Using GPAW with PBEsol, we calculated the formation energy and mean nearest-neighbour distance of 7 crystals that contain tin. Here are the numbers.

| crystal | structure | formation energy (eV/atom) | mean nearest-neighbour distance (Å) |
|---|---|---|---|
| Sn2TeS3 | R-3m | -0.34 | 2.6365 |
| MnSnO3 | R-3 | -1.51 | 2.0611 |
| In2CoAu4Sn | Pmm2 | 0.03 | 2.7397 |
| TiGe2SnO6 | P4/mmm | -1.56 | 2.0857 |
| V4Ge5Sn | Imm2 | 0.09 | 2.5009 |
| CdSnTe2 | R-3m | -0.27 | 3.0367 |
| Sn3N4 | P6_3/m | 0.20 | 2.0257 |

In this table there is no clear relation between the mean nearest-neighbour distance and the formation energy.